The table below covers 12 crystals that contain gallium. For each one it gives the band gap and formation energy as I computed them with PBEsol in Quantum ESPRESSO 7.5.

```
crystal,band gap (eV),formation energy (eV/atom)
Nb2GaInO8 (P2),3.18,-2.36
Ga2O3 (R-3c),2.70,-1.93
Zn2Ga3InO8 (R-3m),2.00,-1.78
Ga2O3 (R3m),1.96,-1.87
Al2GaInP4 (P1),1.20,-0.42
Al2Ga2InAs3P2 (Pm),0.74,-0.35
Y2AlGaN4 (R3m),0.53,-1.14
BaGaCuP2 (I-4m2),0.00,-0.63
Ga2InBiSb2 (P3m1),0.00,-0.04
GaIn2AsN2 (Imm2),0.00,-0.10
Al2GaAsN2 (I-4m2),0.00,-0.55
Ga2In8As8PN (C2),0.00,-0.14
```

Of all the entries, Ga2InBiSb2 comes out with the highest formation energy (−0.04 eV/atom), while the lowest formation energy belongs to Nb2GaInO8 (−2.36 eV/atom). As a rough trend, the entries with a larger band gap have a lower formation energy. One case that doesn't fit is Al2Ga2InAs3P2 compared with BaGaCuP2. The band gap of Al2Ga2InAs3P2 is 0.74 eV and that of BaGaCuP2 is 0.00 eV, but the formation energy of Al2Ga2InAs3P2 (−0.35 eV/atom) is higher than the −0.63 eV/atom of BaGaCuP2. I get a mean formation energy of −1.98 eV/atom for the 4 crystals that contain oxygen and −0.42 eV/atom for all others.

With PBEsol, calculated band gaps usually come out below the measured values.